Calculations with rev-vdW-DF2 in VASP 6.6.1 give the energy above the bulk and mean nearest-neighbour distance of the 11 single layers shown in the table.

```
crystal      energy above the bulk (J/m²)  mean nearest-neighbour distance (Å)
Cr2Cl3F3                             0.20                               2.1016
PdS2                                 0.42                               2.1835
VWS4                                 0.42                               2.3666
WMoSe3S                              0.36                               2.4767
Hf2TeSeS2                            0.31                               2.6153
GeSn2Se6                             0.30                               2.6542
Sn2Se3S                              0.29                               2.6707
GeBiSbS4                             0.30                               2.6777
Sc2Te2S                              0.32                               2.7049
Ge2Sb4Te5S3                          0.42                               2.7707
ZrTiTe4                              0.42                               2.8111
```

Plotting the mean nearest-neighbour distance against the energy above the bulk for these entries gives no recognizable trend. Of all entries, ZrTiTe4 has the largest mean nearest-neighbour distance (2.8111 Å) and Cr2Cl3F3 the smallest (2.1016 Å).